How crystals that contain gallium compare in volume per atom and density

Using SevenNet 0.13.0 and SevenNet-l3i5, we calculated the volume per atom and density for 10 crystals that contain gallium, and the table shows the results. One property here is not a result of the calculations at all: the mean atomic mass follows from the formula alone.

<table>
<tr><th>crystal</th><th>structure</th><th>mean atomic mass (u)</th><th>volume per atom (Å³)</th><th>density (g/cm³)</th></tr>
<tr><td>Ga4Sb3P</td><td>P-43m</td><td>84.39</td><td>27.0</td><td>5.2</td></tr>
<tr><td>GaAlSb2</td><td>C222</td><td>85.06</td><td>24.0</td><td>5.9</td></tr>
<tr><td>Ga2AsP</td><td>P3m1</td><td>61.34</td><td>22.2</td><td>4.6</td></tr>
<tr><td>ScGaN2</td><td>Fd-3m</td><td>35.67</td><td>10.7</td><td>5.5</td></tr>
<tr><td>MnGa2FeF10</td><td>C2/m</td><td>31.44</td><td>13.5</td><td>3.9</td></tr>
<tr><td>Ga3InP4</td><td>Cm</td><td>55.99</td><td>22.3</td><td>4.2</td></tr>
<tr><td>AlGa2InSb3As</td><td>Cm</td><td>90.18</td><td>29.8</td><td>5.0</td></tr>
<tr><td>AlGa3Ag4S8</td><td>C2</td><td>57.76</td><td>22.1</td><td>4.3</td></tr>
<tr><td>MnGaGe</td><td>P4/nmm</td><td>65.76</td><td>15.3</td><td>7.1</td></tr>
<tr><td>Sr3NbGaO7</td><td>I4mm</td><td>44.79</td><td>14.2</td><td>5.2</td></tr>
</table>

AlGa2InSb3As has the largest volume per atom in the table, at 29.8 Å³, and ScGaN2 the smallest, at 10.7 Å³. Crystals with a higher mean atomic mass tend to have a larger volume per atom as well, though not in every case. MnGaGe and Ga3InP4 go against this trend. MnGaGe has the higher mean atomic mass (65.76 u against 55.99 u), yet its volume per atom is smaller, at 15.3 Å³ against 22.3 Å³. Averaged over the 3 crystals that contain antimony, the volume per atom is 26.9 Å³. Averaged over all the others, it is 17.2 Å³.